### Computed minimum direct gap and electron affinity, films that contain sodium

The table below lists the minimum direct gap and electron affinity of 6 films that contain sodium, which we calculate with PBE in GPAW 26.7.0. A relaxation with r2SCAN provides the crystal structures for these calculations.

```json
[
  {"crystal": "NaIO4(001)", "crystal structure": "I4_1/a", "film": "14.7 Å", "minimum direct gap (eV)": 2.4, "electron affinity (eV)": 5.8},
  {"crystal": "NaNO2(110)", "crystal structure": "Imm2", "film": "15.2 Å", "minimum direct gap (eV)": 2.4, "electron affinity (eV)": 3.2},
  {"crystal": "Na2PdC2(11-20)", "crystal structure": "P-3m1", "film": "8.9 Å", "minimum direct gap (eV)": 0.7, "electron affinity (eV)": 3.0},
  {"crystal": "NaYS2(11-20)", "crystal structure": "R-3m", "film": "3.9 Å", "minimum direct gap (eV)": 3.1, "electron affinity (eV)": 2.5},
  {"crystal": "NaCNO(11-20)", "crystal structure": "R3m", "film": "3.5 Å", "minimum direct gap (eV)": 5.1, "electron affinity (eV)": 1.5},
  {"crystal": "NaH(001)", "crystal structure": "rock salt", "film": "16.8 Å", "minimum direct gap (eV)": 3.9, "electron affinity (eV)": 0.8}
]
```

In most cases, a larger electron affinity goes together with a smaller minimum direct gap. Compare NaIO4(001) with Na2PdC2(11-20): NaIO4(001) has the larger electron affinity, 5.8 eV against 3.0 eV, while its minimum direct gap of 2.4 eV is larger than the 0.7 eV of Na2PdC2(11-20). For minimum direct gap, the values run between 0.7 eV for Na2PdC2(11-20) and 5.1 eV for NaCNO(11-20).